Below are 8 point defects in crystals that contain oxygen. Their gap between filled and empty levels and maximum atomic spin moment come from HSEsol calculations run in VASP 6.6.1. The crystal structures were relaxed beforehand with PBE, a different method from the one used for these values.

| crystal | crystal structure | defect | gap between filled and empty levels (eV) | max. spin moment of an atom (μB) |
|---|---|---|---|---|
| BPO4 | I-4 | Sn-doped, cell of 30 atoms | 0.2 | 0.2 |
| PbTiO3 | P4mm | 25% Sb | 0.5 | 0.3 |
| LiCoO2 | R-3m | F-doped, cell of 28 atoms | 1.0 | 0.4 |
| ZrHfO4 | P2_1 | Cu-doped, cell of 24 atoms | 1.0 | 0.4 |
| MgZnO2 | P3m1 | 16.7% N, +0.8% biaxial strain in the (0001) plane | 1.0 | 0.5 |
| MoBr2O2 | – | 12.5% Cl, sheet | 0.5 | 0.6 |
| NbPO5 | P4/nmm | P vacancy, cell of 27 atoms | 1.1 | 1.0 |
| MnCr2O4 | spinel | Cr-on-Mn antisite, cell of 28 atoms | 2.4 | 4.5 |

The gap between filled and empty levels is largest for the Cr-on-Mn antisite in MnCr2O4 (2.4 eV) and smallest for Sn-doped BPO4 (0.2 eV). The maximum atomic spin moment and the gap between filled and empty levels tend to go together. A larger maximum atomic spin moment usually comes with a larger gap between filled and empty levels. Compare MoBr2O2 with 12.5% Cl and F-doped LiCoO2: the maximum atomic spin moment is 0.6 μB for MoBr2O2 with 12.5% Cl and 0.4 μB for F-doped LiCoO2, while the gap between filled and empty levels is 0.5 eV and 1.0 eV. So here the larger maximum atomic spin moment goes with the smaller gap between filled and empty levels.